Here is what I got for 11 crystals of four elements. The table lists their formation energy, transverse speed of sound and Poisson's ratio, all calculated with MACE-MPA-0 in MACE.

```
crystal,structure,formation energy (eV/atom),transverse speed of sound (km/s),Poisson's ratio
Fe2CoNiB4,Pm,-0.33,4.16,0.290
Al2GaP2N,P3m1,-0.59,3.75,0.304
HfVCN,R3m,-1.05,3.64,0.270
KHf2BiO6,Amm2,-2.85,2.96,0.278
Al3CoNi4Si2,Amm2,-0.55,2.90,0.368
TiCoCuPt,Pmmm,-0.47,2.86,0.299
AlCoCuIr,F-43m,-0.27,2.48,0.342
Na2Li4MnCl8,I4/mmm,-1.76,2.44,0.274
SrVNiAs2,I-4m2,-0.70,2.19,0.300
GaIn5As5P,Cm,-0.26,2.17,0.309
Zr2HfMoS8,C2/m,-1.25,2.11,0.267
```

The formation energy and the Poisson's ratio follow each other fairly well: a higher formation energy mostly means a higher Poisson's ratio, with some exceptions. One case that doesn't fit is Fe2CoNiB4 compared with Al2GaP2N. The formation energy of Fe2CoNiB4 is -0.33 eV/atom and that of Al2GaP2N is -0.59 eV/atom, but the Poisson's ratio of Fe2CoNiB4 (0.290) is lower than the 0.304 of Al2GaP2N. A further case is HfVCN against KHf2BiO6. Although HfVCN has the higher formation energy (-1.05 eV/atom vs. -2.85 eV/atom), the Poisson's ratio of HfVCN is lower than that of KHf2BiO6, 0.270 vs. 0.278.